**Minimum direct gaps calculated for crystals of space group P6_3/mmc**

We calculated the minimum direct gaps of 12 crystals of space group P6_3/mmc with LDA, using Quantum ESPRESSO, and collect the results in the table below. The geometries underlying these results were relaxed with PBEsol in a preceding step. The mean atomic mass is determined by the composition and is therefore not an outcome of the calculations.

| crystal | minimum direct gap (eV) | mean atomic mass (u) |
|---|---|---|
| SrIn2P2 | 0.196 | 76 |
| CuBr | 0.358 | 72 |
| Na3Sb | 0.371 | 48 |
| LiInC | 0.395 | 45 |
| KLiS2 | 0.610 | 28 |
| LiBC | 1.330 | 10 |
| LiNbS2 | 1.609 | 41 |
| GaCuO2 | 1.714 | 41 |
| LiGaC | 1.739 | 30 |
| LiAlC | 2.216 | 15 |
| CuScO2 | 2.308 | 35 |
| C | 5.273 | 12 |

Values of the minimum direct gap span the interval between 0.196 eV, found for SrIn2P2, and 5.273 eV, found for C. The mean atomic mass and the minimum direct gap are inversely correlated: where the mean atomic mass is higher, the minimum direct gap is usually smaller. This trend is not without exceptions. CuScO2 has a higher mean atomic mass than LiBC (35 u against 10 u), yet its minimum direct gap is larger (2.308 eV against 1.330 eV). GaCuO2 and KLiS2 provide another counterexample, since GaCuO2 combines the higher mean atomic mass of the two (41 u vs. 28 u) with a minimum direct gap that is larger than that of KLiS2 (1.714 eV vs. 0.610 eV). Along the series LiBC 1.330 eV, LiAlC 2.216 eV, LiGaC 1.739 eV, LiInC 0.395 eV, in which a single element is replaced by the next member down its group, the minimum direct gap does not change monotonically.